For 10 crystals that contain indium, density and volume per atom were computed with PBE, using VASP 6.6.1, and are collected below. Unlike the other columns, the mean atomic mass was not obtained from the calculations. It follows from the formula.

```
crystal           density (g/cm³)  mean atomic mass (u)  volume per atom (Å³)
In3As (P6mm)                  5.2                 104.8                  33.6
In3GeO2 (P4/mmm)              4.2                  74.8                  29.5
ScInTeSe (P1)                 5.2                  91.6                  29.4
In2As (F-43m)                 5.8                 101.5                  28.9
In8H (I-4m2)                  6.6                 102.2                  25.6
In6O (P-3m1)                  7.0                 100.7                  24.0
InP (P6_222)                  5.1                  72.9                  23.7
GaIn2As3 (Cmmm)               6.1                  87.4                  23.7
InSbO2 (C2/c)                 5.7                  67.1                  19.4
In2SbN3 (I4mm)                6.9                  65.6                  15.8
```

Of all entries, In3As comes out with the largest volume per atom (33.6 Å³) and In2SbN3 with the smallest volume per atom (15.8 Å³). Sorting by mean atomic mass roughly sorts by volume per atom as well, with a higher mean atomic mass usually meaning a larger volume per atom. Not every pair follows the tendency. The mean atomic mass of In8H is higher than that of In3GeO2 (102.2 u versus 74.8 u), while its volume per atom of 25.6 Å³ is smaller than the 29.5 Å³ of In3GeO2.

PBE usually gives volumes slightly larger than measured, and so densities slightly too low.